Below are 13 crystals of three elements. For each, the table gives density and formation energy as calculated with r2SCAN in GPAW 26.7.0.

```
crystal   structure  density (g/cm³)  formation energy (eV/atom)
Pt2SeS       P4/mmm           12.213                      −0.038
Si5GeSn2       Cmm2            3.937                       0.110
TiSi5C6        P3m1            3.326                      −0.275
Al2PN           R3m            2.728                      −0.796
Ti2CN          Cmmm            5.142                      −1.515
MoSi2C3        P3m1            4.642                       0.061
Sc3TaO7      C222_1            5.542                      −3.565
Ru4Si3C          R3            8.246                      −0.206
Ta2MoSi6       C222            8.182                      −0.428
GaAgTe2      I4/mcm            6.745                      −0.132
LiPd2Sn     Heusler            8.961                      −0.639
MnPtGe     P4_2/mmc           10.000                      −0.417
BaIF         P4/nmm            5.291                      −3.266
```

No clear trend connects density with formation energy for these crystals. Pt2SeS has the highest density in the table, 12.213 g/cm³. Al2PN has the lowest density, 2.728 g/cm³.